# Computed maximum zone-centre phonon frequency without LO shift, band gap and minimum optical phonon frequency of crystals that contain antimony

The table lists the maximum zone-centre phonon frequency without LO shift, band gap and minimum optical phonon frequency of 7 crystals that contain antimony, calculated with PBE+D3(BJ) in the unnamed code.

\begin{tabular}{lrrrr}
\hline
crystal & structure & max. phonon at Γ, no LO shift (cm⁻¹) & band gap (eV) & min. optical phonon at Γ (cm⁻¹) \\
\hline
Sb4Te3S3 & P2/m & 240.34 & 0.000 & -25 \\
SiPbSb2 & R3m & 367.96 & 0.000 & 23 \\
Cd2SbCl & R3m & 178.74 & 0.000 & 18 \\
Sc2Sb2Te3S3 & C2/m & 285.57 & 0.184 & 54 \\
Bi2Sb2Te3Se3 & Cm & 172.52 & 0.211 & 33 \\
Al2SbAs & P3m1 & 359.71 & 0.370 & 52 \\
SbI3Cl8 & P-1 & 341.45 & 0.889 & 38 \\
\hline
\end{tabular}

The band gap mostly increases together with the minimum optical phonon frequency. Compared with SbI3Cl8, Sc2Sb2Te3S3 has a higher minimum optical phonon frequency (54 cm⁻¹ against 38 cm⁻¹) but a smaller band gap (0.184 eV against 0.889 eV), contrary to the trend. Where the table lists a negative phonon frequency, the frequency is imaginary, and the structure is unstable in the form considered.